This screening covered 6 crystals of space group P6_3/mmc that contain hydrogen. Their lattice parameter a, density and formation energy were computed with PET-OMat-S in UPET and are collected in the table. The mean atomic mass column needs no calculation, since it is fixed by the formula of each crystal.

```
crystal   a (Å)  density (g/cm³)  mean atomic mass (u)  formation energy (eV/atom)
CaH2     3.8015            2.072                 14.03                      −0.529
Ca3ReH7  5.1999            3.620                 28.50                      −0.468
Sr3ReH7  5.4975            4.411                 41.47                      −0.430
Ba3ReH7  5.7971            4.914                 55.02                      −0.379
Mg3ReH7  4.8416            4.101                 24.20                      −0.260
VHI      4.7705            4.233                 59.62                       0.075
```

CaH2 and VHI mark the lower and upper limits of the formation energy, with −0.529 eV/atom and 0.075 eV/atom respectively. There is a general trend for the formation energy and the mean atomic mass to rise together, although it does not hold for every crystal. The rule does not hold for every pair. Although Mg3ReH7 has the higher formation energy (−0.260 eV/atom, compared with −0.430 eV/atom for Sr3ReH7), its mean atomic mass of 24.20 u is lower than the 41.47 u of Sr3ReH7. In Mg3ReH7 −0.260 eV/atom, Ca3ReH7 −0.468 eV/atom, Sr3ReH7 −0.430 eV/atom, Ba3ReH7 −0.379 eV/atom, only one element changes down a group, yet the formation energy neither rises nor falls throughout.